The table covers 10 crystals of space group P6_3/mmc that contain oxygen. Their volume per atom and density were obtained from calculations with PET-MAD-S 1.6 in UPET. The column for mean atomic mass is derived from the formula alone.

```
crystal,volume per atom (Å³),density (g/cm³),mean atomic mass (u)
BaTaO3,14.5,8.4,73.3
TlCuO2,15.3,8.1,75.0
GaInO2,12.7,7.1,54.1
BaTiO3,13.2,5.9,46.6
NaNbO2,10.9,5.6,37.0
ScAgO2,13.8,5.6,46.2
YAlO3,11.8,4.6,32.8
NaGaO2,12.3,4.2,31.2
SiO2,16.9,2.0,20.0
TiO2,24.2,1.8,26.6
```

The largest volume per atom belongs to TiO2 and the smallest volume per atom to NaNbO2. Density and volume per atom show no consistent trend with respect to each other here. Density equals the mean atomic mass divided by the volume per atom. With mass in u and volume in Å³, multiplying by 1.6605 gives g/cm³.